Comparing volume per atom and band gap in crystals that contain aluminium

Using CP2K 2026.2 with LDA, the volume per atom and band gap were calculated for 11 crystals that contain aluminium. The table below shows what came out. The mean atomic mass is given for reference. It follows from the formula and is not something the calculations produce.

| crystal | mean atomic mass (u) | volume per atom (Å³) | band gap (eV) |
|---|---|---|---|
| Al10CoMo (R-3) | 35 | 14.3 | 0.0 |
| NaAlTe2 (I4/mcm) | 76 | 27.5 | 1.2 |
| Al8SiGe2C3 (Cm) | 30 | 15.3 | 0.0 |
| AlB2As3 (P-6m2) | 46 | 17.2 | 0.0 |
| GaAl3N4 (P3m1) | 26 | 10.4 | 3.5 |
| Al5InSb6 (Pm) | 82 | 29.2 | 1.0 |
| Al6AsP5 (P-4m2) | 33 | 20.4 | 1.3 |
| ScAl2Ga3As6 (P31m) | 63 | 23.1 | 0.8 |
| Al4SbAs2P (Pm) | 51 | 23.1 | 0.7 |
| AlNiF5 (Immm) | 26 | 10.8 | 0.3 |
| AlSe (P-6m2) | 53 | 24.0 | 1.1 |

Comparing any two crystals in the table, the one with the higher mean atomic mass will usually have the larger volume per atom too. This is a general pattern rather than a rule without exceptions. Al10CoMo does not follow this pattern. Its mean atomic mass of 35 u is higher than the 30 u of Al8SiGe2C3, yet its volume per atom, 14.3 Å³, is smaller than that of Al8SiGe2C3 (15.3 Å³). The volume per atom spans a range from 10.4 Å³ for GaAl3N4 up to 29.2 Å³ for Al5InSb6. These are the smallest and largest values in the table.